Computed lattice parameter c, mean nearest-neighbour distance and density across crystals of space group C222 that contain oxygen

Here are 10 crystals of space group C222 that contain oxygen, with their lattice parameter c, mean nearest-neighbour distance and density as calculated with CHGNet 0.3.0 using the chgnet package.

| crystal | c (Å) | mean nearest-neighbour distance (Å) | density (g/cm³) |
|---|---|---|---|
| TiSi2O6 | 5.89 | 1.6507 | 2.30 |
| Ti2GeO6 | 6.24 | 1.7836 | 2.53 |
| ZrSi2O6 | 6.09 | 1.6671 | 2.55 |
| Si2GeO6 | 5.66 | 1.6380 | 2.78 |
| Si2SnO6 | 5.96 | 1.6616 | 2.96 |
| Ti3VO8 | 5.37 | 1.9412 | 3.82 |
| TiV3O8 | 5.35 | 1.9375 | 3.94 |
| Y2TaNbO8 | 5.69 | 2.0342 | 5.26 |
| ZrHfSi2O8 | 5.30 | 1.8495 | 5.41 |
| ZrHfGe2O8 | 5.47 | 1.9531 | 5.88 |

Where the density is higher, the lattice parameter c is mostly smaller. ZrSi2O6 and TiSi2O6 go against this tendency. ZrSi2O6 has the higher density (2.55 g/cm³ against 2.30 g/cm³), yet its lattice parameter c is larger than that of TiSi2O6: 6.09 Å compared with 5.89 Å. Likewise, the density of Y2TaNbO8 is higher than that of Ti3VO8, 5.26 g/cm³ compared with 3.82 g/cm³, and still its lattice parameter c is larger: 5.69 Å for Y2TaNbO8, 5.37 Å for Ti3VO8. Ti2GeO6 tops the list for lattice parameter c with 6.24 Å, while ZrHfSi2O8 comes last with 5.30 Å.